The table lists shear modulus, transverse speed of sound and band gap for 6 crystals that contain barium, calculated with PBE in VASP 6.6.1.

<table>
<tr><th>crystal</th><th>structure</th><th>shear modulus (GPa)</th><th>transverse speed of sound (km/s)</th><th>band gap (eV)</th></tr>
<tr><td>Ba3CaBr8</td><td>Pm-3m</td><td>7</td><td>1.27</td><td>3.89</td></tr>
<tr><td>BaSrCl4</td><td>Pmmn</td><td>12</td><td>1.92</td><td>5.34</td></tr>
<tr><td>Ba2SnO4</td><td>Pbam</td><td>35</td><td>2.37</td><td>1.98</td></tr>
<tr><td>BaNbSbO6</td><td>P312</td><td>35</td><td>2.64</td><td>2.41</td></tr>
<tr><td>BaEu3O4</td><td>Pm-3m</td><td>54</td><td>2.65</td><td>0.00</td></tr>
<tr><td>BaScAlB2O7</td><td>R3</td><td>22</td><td>2.76</td><td>4.53</td></tr>
</table>

Where the band gap is larger, the shear modulus is usually lower. An exception: BaSrCl4 has the larger band gap (5.34 eV against 3.89 eV for Ba3CaBr8) but a higher shear modulus (12 GPa against 7 GPa). The band gap spans from 0.00 eV for BaEu3O4 to 5.34 eV for BaSrCl4.

Band gaps calculated with PBE are usually smaller than measured ones.